We calculate the effective electron mass, elastic constant C12, band gap and elastic constant C11 of 15 crystals that contain chlorine with PBE in Quantum ESPRESSO and collect the values in the table below.

\begin{tabular}{lrrrrr}
\hline
crystal & structure & electron mass (mₑ) & C12 (GPa) & band gap (eV) & C11 (GPa) \\
\hline
Cs3BrCl2 & P-6m2 & 0.42 & 9 & 4.372 & 16 \\
Rb3BrCl2 & P-6m2 & 0.42 & 10 & 4.229 & 20 \\
Tl3ICl2 & P-6m2 & 0.28 & 13 & 2.096 & 20 \\
CsNaCl2 & R-3m & 0.41 & 12 & 4.604 & 22 \\
KTlCl2 & P-3m1 & 0.47 & 14 & 3.703 & 24 \\
KSrCl3 & P4/mbm & 0.46 & 20 & 4.749 & 27 \\
CuAgCl2 & R3m & 0.20 & 29 & 0.310 & 42 \\
KPb2PCl2 & P-6m2 & 0.59 & 23 & 0.434 & 45 \\
SrPbCl4 & R-3m & 0.78 & 25 & 4.145 & 51 \\
LiCl & rock salt & 0.47 & 22 & 6.254 & 52 \\
CuCl & zinc blende & 0.22 & 45 & 0.516 & 57 \\
PbCl2 & fluorite & 0.48 & 23 & 3.420 & 66 \\
SrCl2 & fluorite & 0.39 & 17 & 5.239 & 67 \\
Ca2ClF3 & R3m & 0.56 & 33 & 5.939 & 90 \\
LaClO & P4/nmm & 0.84 & 47 & 4.096 & 130 \\
\hline
\end{tabular}

In most pairs of crystals, the one with the higher elastic constant C11 also has the higher elastic constant C12. SrCl2 and CuAgCl2 go against this tendency: SrCl2 has the higher elastic constant C11 (67 GPa against 42 GPa), yet its elastic constant C12 is lower (17 GPa against 29 GPa). The elastic constant C12 ranges from 9 GPa for Cs3BrCl2 to 47 GPa for LaClO.